**Crystals that contain germanium: formation energy and density of states near the Fermi level**

The table lists the formation energy and density of states near the Fermi level of 9 crystals that contain germanium, calculated with PBE in SIESTA.

| crystal | structure | formation energy (eV/atom) | DOS within 0.2 eV of the Fermi level (states/eV per atom) |
|---|---|---|---|
| SiGe2C | Cm | 0.483 | 0.2 |
| Si4Ge3 | C2/m | 0.384 | 0.3 |
| Mn2Ni4HgGe | R-3m | -0.178 | 0.7 |
| ZnPtGe2 | P-3m1 | -0.199 | 0.4 |
| PdIr2RuGe4 | Pm | -0.255 | 0.4 |
| Ni4SiGe3 | Pm | -0.308 | 0.3 |
| Nb2Ni2Si3Ge | Pm | -0.335 | 0.5 |
| Pt4SiGe3 | I4mm | -0.385 | 0.2 |
| MnGeS3 | R3c | -0.393 | 0.6 |

In this table, the formation energy and the density of states near the Fermi level show no clear relation. A mean density of states near the Fermi level of 0.3 states/eV per atom holds for the 5 crystals that contain silicon, and one of 0.5 states/eV per atom for the others.

The calculations do not establish that each of these crystals can be made, and some exist only on paper.